**Change in volume per atom, substitution energy and distance to the site's neighbours of copper-doped crystals**

The table lists the change in volume per atom, substitution energy and distance to the site's neighbours of 6 copper-doped crystals, which we calculate with PET-MAD-S 1.6 in UPET 0.3.1.

```
crystal     crystal structure                      defect  change in volume (%)  substitution energy (eV)  mean distance to neighbours (Å)
GaSb              zinc blende  Cu-doped, cell of 32 atoms                 -1.15                       1.1                           2.5264
Zn4Cd2SeS5               P3m1  Cu-doped, cell of 36 atoms                 -2.03                       1.0                           2.3378
Al3Ru4Mo               I4/mmm  Cu-doped, cell of 32 atoms                 -0.15                       0.8                           2.6262
TiAu                   P4/nmm  Cu-doped, cell of 32 atoms                 -0.89                       0.7                           2.9519
In3Au4Sn3                P3m1  Cu-doped, cell of 30 atoms                 -1.16                       0.6                           2.7677
YIr2              cubic Laves  Cu-doped, cell of 24 atoms                 -0.71                       0.5                           2.6356
```

The substitution energy mostly decreases as the distance to the site's neighbours increases: a larger distance to the site's neighbours usually comes with a lower substitution energy. The tendency does not hold for Cu-doped TiAu and Cu-doped YIr2. With a distance to the site's neighbours of 2.9519 Å, Cu-doped TiAu exceeds Cu-doped YIr2 (2.6356 Å) in this respect, but its substitution energy of 0.7 eV is higher than that of Cu-doped YIr2, which is 0.5 eV. The substitution energy ranges from 0.5 eV for Cu-doped YIr2 to 1.1 eV for Cu-doped GaSb.

All defects are neutral, and their energies refer to atoms exchanged with the pure elements.